# Calculated density of states near the Fermi level and work function of films that contain phosphorus

This section collects density of states near the Fermi level and work function for 15 films that contain phosphorus. The values are results of r2SCAN calculations carried out with GPAW 26.7.0. These calculations start from structures that had previously been relaxed with PBE.

\begin{tabular}{lrrrr}
\hline
crystal & crystal structure & film & DOS within 0.2 eV of the Fermi level (states/eV per atom) & work function (eV) \\
\hline
CoWP(010) & Pnma & 3.8 Å & 0.9 & 4.56 \\
TaNbAsP(010) & Imm2 & 5.1 Å & 0.8 & 4.56 \\
W3SbP2(100) & – & 9 Å, Sb at the surface & 0.6 & 4.84 \\
TaVP2(010) & Imm2 & 6.6 Å & 0.5 & 4.93 \\
Nb2AsP(010) & Imm2 & 6.9 Å & 0.5 & 4.71 \\
WP(100) & – & 9 Å, P at the surface & 0.5 & 5.02 \\
WP2(100) & C2/m & 7.4 Å & 0.5 & 4.79 \\
InP(110) & rock salt & 9.8 Å & 0.5 & 4.74 \\
HfP(001) & rock salt & 15.7 Å & 0.4 & 3.68 \\
TaP(11-20) & WC type & 11.6 Å & 0.4 & 4.17 \\
In2SbP(11-20) & R-3m & 8.0 Å & 0.3 & 4.17 \\
Ca2P(11-20) & R-3m & 10.4 Å & 0.3 & 2.93 \\
LiGaAgPTe(110) & – & 10 Å, Ag at the surface & 0.3 & 4.83 \\
Li2GaPTe(110) & – & 10 Å, Li at the surface & 0.2 & 4.69 \\
MoP2(010) & Cmc2\_1 & 16.8 Å & 0.2 & 4.90 \\
\hline
\end{tabular}

- Comparing the work function with the density of states near the Fermi level across the table reveals no consistent pattern.
- A similar work function does not imply a similar density of states near the Fermi level here. For Nb2AsP(010) the work function is 4.71 eV and the density of states near the Fermi level 0.5 states/eV per atom, for Li2GaPTe(110) the work function is 4.69 eV and the density of states near the Fermi level 0.2 states/eV per atom.
- Of all entries, Ca2P(11-20) shows the smallest work function, 2.93 eV, and WP(100) the largest, 5.02 eV.